**Computed change in volume per atom, distance to the site's neighbours and maximum gap near the Fermi level for point defects in crystals that contain zinc**

The table below lists the change in volume per atom, distance to the site's neighbours and maximum gap near the Fermi level of 14 point defects in crystals that contain zinc, all calculated with PBE in VASP.

| crystal | crystal structure | defect | change in volume (%) | mean distance to neighbours (Å) | max. gap near the Fermi level (eV) |
|---|---|---|---|---|---|
| MgZn5O6 | R3 | Ga-doped, cell of 24 atoms | 1.0 | 1.9156 | 0.87 |
| ZnO | zinc blende | N-doped, cell of 32 atoms | −0.2 | 1.9480 | 0.54 |
| Zn3Ga2O6 | R3m | 16.7% N | 0.9 | 2.0940 | 0.34 |
| ZnGeO3 | R-3 | 12.5% B | −0.7 | 2.1477 | 1.87 |
| Zn3GaInO6 | R3m | Mg-doped, cell of 44 atoms | −1.2 | 2.1649 | 1.24 |
| Mg3ZnO4 | C2/m | Ga-doped, cell of 32 atoms | 1.7 | 2.1704 | 2.62 |
| MgZnO2 | R3m | 12.5% F, +3% biaxial strain in the (0001) plane | 2.1 | 2.1732 | 1.13 |
| Zn2CdS3 | P3m1 | Al-doped, cell of 36 atoms | 1.3 | 2.3234 | 1.14 |
| Zn2SeS | P3m1 | 4.17% Al | 1.0 | 2.4390 | 1.29 |
| Zn5Se2S3 | Cm | 20% Ga | 5.0 | 2.4885 | 0.91 |
| Zn3SeS2 | Cm | Cl-doped, cell of 36 atoms | 1.3 | 2.6027 | 1.63 |
| MgZn4Se2S3 | R3m | 16.7% Cl | 3.6 | 2.7253 | 0.44 |
| ZnCdSeS | I2_12_12_1 | Br-doped, cell of 32 atoms | 3.1 | 2.8115 | 0.92 |
| Ba4MgZnAs4 | I222 | 25% Cs | 3.7 | 3.5828 | 1.07 |

No crystal in the table has a change in volume per atom above that of Zn5Se2S3 with 20% Ga, which comes to 5.0 %, and none falls below that of Mg-doped Zn3GaInO6, at −1.2 %. Where the distance to the site's neighbours is larger, the change in volume per atom is usually larger as well. The trend is not without exceptions. The distance to the site's neighbours of Mg-doped Zn3GaInO6 is larger than that of Ga-doped MgZn5O6, 2.1649 Å compared with 1.9156 Å, but the change in volume per atom of Mg-doped Zn3GaInO6 is smaller: −1.2 % against 1.0 %.